## Worked example with crystals of space group R3m and their volume per atom and Debye temperature

Each row of the table below is one of 12 crystals of space group R3m. The columns give the volume per atom and Debye temperature, which we calculated with SevenNet-l3i5 in SevenNet.

| crystal | volume per atom (Å³) | elastic Debye temperature (K) |
|---|---|---|
| Be2Cd3Te5 | 31.0 | 175 |
| HfTiSiC | 14.3 | 425 |
| Al5AsP4 | 21.3 | 466 |
| MgCd3Se2S2 | 27.2 | 211 |
| Ti3TaCo8 | 12.3 | 395 |
| AlW3MoS8 | 18.1 | 265 |
| AlIn4N5 | 15.0 | 398 |
| AlGaIn2Sb4 | 33.4 | 176 |
| Ta5NbFe7 | 14.1 | 332 |
| Zn3CdSe3S | 24.2 | 227 |
| Zr2Hf3C4N | 12.7 | 538 |
| NbCu3Se3S | 22.7 | 207 |

Of all the crystals, AlGaIn2Sb4 had the largest volume per atom (33.4 Å³), while Ti3TaCo8 had the smallest (12.3 Å³). As a rule, a higher Debye temperature went along with a smaller volume per atom in this table. The rule was a tendency, and it had exceptions.

Not all crystals followed this. Compared with Ta5NbFe7, Al5AsP4 had a higher Debye temperature, 466 K against 332 K, and still a larger volume per atom, 21.3 Å³ against 14.1 Å³. The tendency did not hold for HfTiSiC and Ti3TaCo8 either. Although HfTiSiC had a higher Debye temperature (425 K, compared with 395 K for Ti3TaCo8), its volume per atom (14.3 Å³) was larger than that of Ti3TaCo8 (12.3 Å³). It was also useful to average by group. For the 3 crystals that contain cadmium, the mean volume per atom came to 27.5 Å³, compared with 18.2 Å³ for the remaining crystals.